## Results for point defects in crystals that contain tellurium: defect formation energy and maximum shift of a host atom

The table below lists the defect formation energy and maximum shift of a host atom of 10 point defects in crystals that contain tellurium, as they were calculated with PBE+D3 in CP2K.

```
crystal,crystal structure,defect,defect formation energy (eV),max. shift of a host atom (Å)
TeO2,P4_32_12,"Te vacancy, cell of 23 atoms",6.4,0.8
Al4TeSe2S,P3m1,"S vacancy, cell of 31 atoms",4.1,0.1
Sn2TeS3,P3m1,"S-on-Sn antisite (next to 6 S), cell of 24 atoms",2.6,0.4
BiSbTe3,–,"Bi vacancy, sheet, cell of 19 atoms",2.3,2.4
Sb2Te3,R-3m,"Te vacancy (3-fold site), +2% biaxial strain in the (0001) plane, cell of 34 atoms",1.5,0.1
InSb3Te6,R3m,"Te vacancy (site 5 of 6), cell of 29 atoms",1.5,0.2
Sb2TeSe2,R3m,"Sb-on-Se antisite (6-fold site), +3% biaxial strain in the (0001) plane, cell of 35 atoms",1.3,0.1
Te2Se7,P1,"Se vacancy (site 5 of 7), cell of 35 atoms",1.2,0.2
InSb3Te3Se3,P1,"Se-on-Sb antisite (site 3 of 3), cell of 30 atoms",1.1,0.3
Sb2Te2S,P1,"Te-on-S antisite (site 1 of 3), cell of 30 atoms",0.1,0.2
```

The values of the defect formation energy spanned the range between the Te-on-S antisite in Sb2Te2S, with 0.1 eV, and the Te vacancy in TeO2, with 6.4 eV. In this table, knowing the maximum shift of a host atom of a crystal said little about its defect formation energy. Splitting the table into the 6 crystals that contain antimony and the rest gave mean values of the defect formation energy of 1.3 eV and 3.6 eV, respectively. Each defect was neutral, and its energy was taken relative to the pure elements with which atoms were exchanged.